Point defects in crystals that contain gallium compared by gap between filled and empty levels and maximum atomic spin moment

The table below gathers 15 point defects in crystals that contain gallium and gives their gap between filled and empty levels and maximum atomic spin moment, all calculated with LAK in VASP 6.6.1. These calculations started from structures already relaxed with r2SCAN.

| crystal | crystal structure | defect | gap between filled and empty levels (eV) | max. spin moment of an atom (μB) |
|---|---|---|---|---|
| Ga2O3 | Ia-3 | Ga vacancy (site 2 of 2), cell of 39 atoms | 0.00 | 0.30 |
| Al2GaInN4 | Pm | Al vacancy (site 2 of 2), cell of 31 atoms | 0.46 | 0.52 |
| Al3GaAs2P2 | Pm | Ga vacancy, cell of 31 atoms | 0.31 | 0.31 |
| LaGaO3 | R-3c | 16.7% P | 0.02 | 0.34 |
| Ti2GaCuO6 | R3 | Pd-doped, cell of 40 atoms | 0.00 | 0.87 |
| GaAlN2 | Cm | C-doped, cell of 24 atoms | 0.42 | 0.33 |
| AlGa2InO6 | R3 | Cd-doped, cell of 40 atoms | 0.00 | 0.13 |
| AlGa2AsP2 | P3m1 | As vacancy, cell of 23 atoms | 0.04 | 0.16 |
| MnGa2Se4 | I-4 | 25% Ge | 0.00 | 4.34 |
| CrGaO3 | R3c | 12.5% Ge | 0.00 | 3.07 |
| Al2GaInO6 | R3 | Al vacancy (site 1 of 2), cell of 39 atoms | 0.40 | 0.47 |
| GaAl3N4 | Cm | Cd-doped, cell of 32 atoms | 0.02 | 0.24 |
| Al3GaO6 | Cm | N-doped, cell of 40 atoms | 1.71 | 0.52 |
| Sc2AlGaO6 | R3 | Al vacancy, cell of 39 atoms | 0.56 | 0.52 |
| AlGaIn2O6 | P-6m2 | In vacancy, cell of 29 atoms | 0.00 | 0.36 |

Comparing the maximum atomic spin moment with the gap between filled and empty levels reveals no obvious pattern among these crystals. Among the 10 entries that contain aluminium, the mean maximum atomic spin moment is 0.36 μB, while for the others it is 1.78 μB.